### Calculated distance to the site's neighbours and change in volume per atom for a set of point defects in crystals that contain oxygen

Here are the calculated distance to the site's neighbours and change in volume per atom for 7 point defects in crystals that contain oxygen, obtained with revPBE+D3(BJ) in CP2K.

```
crystal    crystal structure                                            defect  mean distance to neighbours (Å)  change in volume (%)
SiGeO4               P-42_1m                        Ga-doped, cell of 24 atoms                            1.948                 1.108
LiH2BrO                 Cmcm                                            25% Te                            2.426                 4.039
SiSn3O8                  R-3                         N-doped, cell of 24 atoms                            2.043                 0.559
MgIn4CdO8              F-43m                                           12.5% H                            2.268                 1.698
SnO                   P4/nmm                         P-doped, cell of 32 atoms                            2.513                 2.270
MgZnO2                  R-3m  25% Au, −1.5% biaxial strain in the (0001) plane                            2.292                 4.572
Cs2O                    R-3m                                             25% N                            2.982                 4.525
```

- Of the crystals in the table, Cs2O with 25% N has the largest distance to the site's neighbours, 2.982 Å, and Ga-doped SiGeO4 the smallest distance to the site's neighbours, 1.948 Å.
- There is a tendency for the distance to the site's neighbours to be larger in crystals whose change in volume per atom is larger.
- An exception is MgZnO2 with 25% Au: its change in volume per atom is larger than that of P-doped SnO (4.572 % against 2.270 %), yet its distance to the site's neighbours is smaller (2.292 Å against 2.513 Å).
- MgZnO2 with 25% Au and Cs2O with 25% N show that a similar change in volume per atom need not mean a similar distance to the site's neighbours: 4.572 % and 4.525 %, but 2.292 Å and 2.982 Å.